For 10 crystals of space group R-3m, the formation energies were calculated with PBEsol using VASP and are given below. The column of mean atomic mass is derived from the formula alone.

| crystal | formation energy (eV/atom) | mean atomic mass (u) |
|---|---|---|
| In4C3 | 0.9759 | 70.8 |
| K4PdPt | 0.1764 | 76.3 |
| ScAl2BiN4 | -0.8378 | 45.5 |
| YScTe2 | -1.2598 | 97.3 |
| ZrNb6N7 | -1.3202 | 53.3 |
| ScAl2SiNO | -1.3776 | 26.2 |
| ScAl2CNO | -1.6777 | 23.5 |
| Na2BrCl | -1.7510 | 40.3 |
| Ca3P2O8 | -2.9827 | 23.9 |
| Zr3SiO8 | -3.0550 | 35.8 |

Crystals with a higher mean atomic mass tend to have a higher formation energy as well. The trend does not hold for Zr3SiO8 and ScAl2CNO. Although the mean atomic mass of Zr3SiO8 is higher (35.8 u versus 23.5 u), its formation energy, -3.0550 eV/atom, is lower than that of ScAl2CNO, -1.6777 eV/atom. Averaged over the 4 crystals that contain oxygen, the formation energy is -2.2732 eV/atom. The remaining crystals average -0.6694 eV/atom. The formation energy spans from -3.0550 eV/atom for Zr3SiO8 to 0.9759 eV/atom for In4C3.

These results say nothing about the synthesis of the crystals, and several of them exist only as computed structures.